Calculated surface energy and mean nearest-neighbour distance of films that contain niobium

For 18 films that contain niobium, the surface energy and mean nearest-neighbour distance were calculated with PET-MAD-S 1.6, using UPET. The values are collected below.

```
crystal         crystal structure    film  surface energy (J/m²)  mean nearest-neighbour distance (Å)
Hf2TiNbC4(010)               C2/m   6.4 Å                   3.64                                2.085
NbN(11-20)                WC type   5.9 Å                   3.23                                2.114
TaNbCN(100)                  Imm2   6.0 Å                   3.20                                2.107
TaNb3Ru4(010)                Cmmm   6.0 Å                   3.17                                2.594
Nb2WMo2(110)                 C2/m  12.7 Å                   2.96                                2.655
ScNbB2(100)                Pmn2_1   7.9 Å                   2.88                                2.071
NbMo5(010)                   Cmmm   8.9 Å                   2.83                                2.652
Nb2N3(10-10)                P-3m1  10.4 Å                   2.48                                1.819
Ta2NbSi6(001)                C222   6.6 Å                   2.37                                2.561
NbPd3(100)                 I4/mmm   5.8 Å                   2.22                                2.709
NbP(110)                   I4_1md   7.0 Å                   2.21                                2.451
NbWSi4(010)                P2_1/m   9.1 Å                   2.20                                2.571
TiNbSi4(010)                 Amm2   3.6 Å                   2.10                                2.449
TaNbC2(110)                P4/mmm   4.4 Å                   1.82                                2.176
TaNbAs2(010)                 Imm2   3.4 Å                   1.81                                2.496
NbAs2(100)                   C2/m  12.2 Å                   1.50                                2.618
NbWC2(110)                 P4/mmm   4.4 Å                   1.24                                2.158
NbS2(001)                I4_1/amd   7.2 Å                   0.69                                2.378
```

In this table the mean nearest-neighbour distance and the surface energy show no clear relation. Split by whether they contain nitrogen, the crystals give mean surface energies of 2.97 J/m² (the 3 that do) and 2.24 J/m² (the rest). A similar mean nearest-neighbour distance does not mean a similar surface energy: NbMo5(010) and NbAs2(100) have mean nearest-neighbour distances of 2.652 Å and 2.618 Å but surface energies of 2.83 J/m² and 1.50 J/m².